Calculated volume per atom and density for crystals of space group P2

What follows is a table of 10 crystals of space group P2, each given with its volume per atom and density. None of these figures was measured: they come from calculations with PET-OMat-S, carried out in UPET.

\begin{tabular}{lrr}
\hline
crystal & volume per atom (Å³) & density (g/cm³) \\
\hline
ZrSiGeO6 & 18.592 & 2.857 \\
HfSiGeO6 & 18.352 & 3.772 \\
Al2Ga2SbAs2P & 24.457 & 4.210 \\
HfSiO4 & 17.066 & 4.388 \\
SnBiSbTe4 & 36.264 & 6.279 \\
ZrHf2TiO8 & 13.650 & 6.326 \\
ZrHf2SiO8 & 12.804 & 6.531 \\
Hf2TiGeO8 & 12.736 & 6.579 \\
TaVMoSi6 & 13.706 & 6.682 \\
GaCuW2O8 & 11.248 & 7.737 \\
\hline
\end{tabular}

Among these crystals, SnBiSbTe4 has the largest volume per atom, at 36.264 Å³, and GaCuW2O8 the smallest, at 11.248 Å³. A higher density usually goes along with a smaller volume per atom, although the pattern is not strict. The tendency does not hold everywhere. For SnBiSbTe4, the density is 6.279 g/cm³, above the 3.772 g/cm³ of HfSiGeO6, but the volume per atom of SnBiSbTe4, 36.264 Å³, is larger than that of HfSiGeO6, 18.352 Å³. Although SnBiSbTe4 has the larger volume per atom, it is the denser of the two because its atoms are heavier on average, at 137.1 u against 41.7 u for HfSiGeO6. Averaged over the 7 crystals that contain oxygen, the volume per atom is 14.921 Å³. For the remainder, the average is 24.809 Å³. SnBiSbTe4 and ZrHf2TiO8 have nearly the same density, 6.279 g/cm³ and 6.326 g/cm³, but clearly different volumes per atom: 36.264 Å³ and 13.650 Å³.